### Survey of distance to the site's neighbours, density of states near the Fermi level and change in volume per atom across point defects in crystals that contain cadmium

This section reports calculated distance to the site's neighbours, density of states near the Fermi level and change in volume per atom for 8 point defects in crystals that contain cadmium. All values come from PBEsol calculations carried out in VASP.

| crystal | crystal structure | defect | mean distance to neighbours (Å) | DOS within 0.4 eV of the Fermi level (states/eV per atom) | change in volume (%) |
|---|---|---|---|---|---|
| CdSiTeC | P3m1 | Al-doped, cell of 36 atoms | 1.90 | 0.26 | 0.214 |
| CdSnB4 | Pmmm | Al-doped, cell of 24 atoms | 2.59 | 0.27 | -2.198 |
| Mn2CdSi | P4/mmm | 25% In | 2.69 | 0.67 | 5.223 |
| Cd2SnTeSe2 | P3m1 | P-doped, cell of 24 atoms | 2.77 | 0.20 | -1.714 |
| ScCd3 | P6_3/mmc | W-doped, cell of 24 atoms | 3.01 | 0.54 | -2.251 |
| Cd | hcp | 4.17% Li | 3.04 | 0.29 | -0.805 |
| CaLaCd2 | Heusler | 25% Sc | 3.16 | 0.81 | -2.349 |
| SrCd | CsCl type | Ba-doped, cell of 32 atoms | 3.50 | 0.72 | 0.811 |

The distance to the site's neighbours ranges from 1.90 Å for Al-doped CdSiTeC up to 3.50 Å for Ba-doped SrCd. Crystals with a higher density of states near the Fermi level tend, on the whole, to have a larger distance to the site's neighbours as well. An exception is Al-doped CdSnB4 compared with P-doped Cd2SnTeSe2: although the density of states near the Fermi level of Al-doped CdSnB4 is higher (0.27 states/eV per atom against 0.20 states/eV per atom), its distance to the site's neighbours is smaller (2.59 Å against 2.77 Å).